For 11 crystals with the zinc-blende structure, mean nearest-neighbour distance, band gap and maximum zone-centre phonon frequency without LO shift were calculated with RPBE, using VASP 6.6.1. The results are collected below. The mean atomic masses were not computed but derived from the formulas.

\begin{tabular}{lrrrr}
\hline
crystal & mean atomic mass (u) & mean nearest-neighbour distance (Å) & band gap (eV) & max. phonon at Γ, no LO shift (cm⁻¹) \\
\hline
AlP & 29.0 & 2.398 & 1.7 & 420.3 \\
AlSb & 74.4 & 2.720 & 1.2 & 299.7 \\
InP & 72.9 & 2.605 & 0.4 & 274.3 \\
HfGe & 125.6 & 2.664 & 0.3 & 192.6 \\
PtGe & 133.9 & 2.457 & 0.0 & 211.7 \\
SnC & 65.4 & 2.218 & 0.5 & 525.5 \\
GaSb & 95.7 & 2.722 & 0.0 & 202.9 \\
GePb & 139.9 & 2.826 & 0.0 & 159.8 \\
SiC & 20.0 & 1.904 & 1.4 & 767.6 \\
ZnO & 40.7 & 2.028 & 0.7 & 339.9 \\
InSb & 118.3 & 2.908 & 0.0 & 157.9 \\
\hline
\end{tabular}

A larger mean nearest-neighbour distance tends to come with a lower maximum zone-centre phonon frequency without LO shift. Compare AlSb and PtGe. With 2.720 Å, the mean nearest-neighbour distance of AlSb is larger than the 2.457 Å of PtGe, yet its maximum zone-centre phonon frequency without LO shift, 299.7 cm⁻¹, is higher than 211.7 cm⁻¹.